The table lists 15 crystals that contain aluminium with their formation energy and band gap. All values were calculated with LDA in CP2K 2026.2.

| crystal | structure | formation energy (eV/atom) | band gap (eV) |
|---|---|---|---|
| AlIn | Cmmm | 0.1952 | 0.00 |
| Al2TeSe | P-6m2 | −0.5120 | 0.77 |
| Al3Ga2InN6 | P31m | −1.1563 | 2.29 |
| Al2Ga3AsN4 | R3m | −0.8525 | 0.00 |
| ScAlTe2H2 | Pmm2 | −0.4962 | 0.00 |
| Al5GaP6 | Pmm2 | −0.6009 | 1.44 |
| LaAl6 | Pm-3m | 0.5936 | 0.00 |
| AlGe | Cmmm | 0.2027 | 0.00 |
| Al2In2SbAs3 | R3m | −0.2592 | 0.00 |
| AlGa3TeSeS2 | P1 | −0.5505 | 1.26 |
| AlB2 | P6/mmm | −0.0653 | 0.00 |
| Al2Ga3AsP4 | R3m | −0.4827 | 1.20 |
| AlInBSb3 | Cm | 0.1496 | 0.00 |
| GaAlN2 | Cmmm | −1.2361 | 3.02 |
| Al3SbP2 | P3m1 | −0.4192 | 0.23 |

- The table shows a trend. When the band gap is larger, the formation energy is mostly lower.
- Among the departures from this tendency is Al2Ga3AsP4. Its band gap of 1.20 eV exceeds the 0.00 eV of Al2Ga3AsN4, whereas its formation energy (−0.4827 eV/atom) is higher than the −0.8525 eV/atom found for Al2Ga3AsN4.
- Split the table in two. The 3 crystals that contain nitrogen have a mean formation energy of −1.0816 eV/atom. The remaining ones average −0.1871 eV/atom.
- Of all crystals here, LaAl6 has the highest formation energy. Its value is 0.5936 eV/atom. The lowest formation energy belongs to GaAlN2, with −1.2361 eV/atom.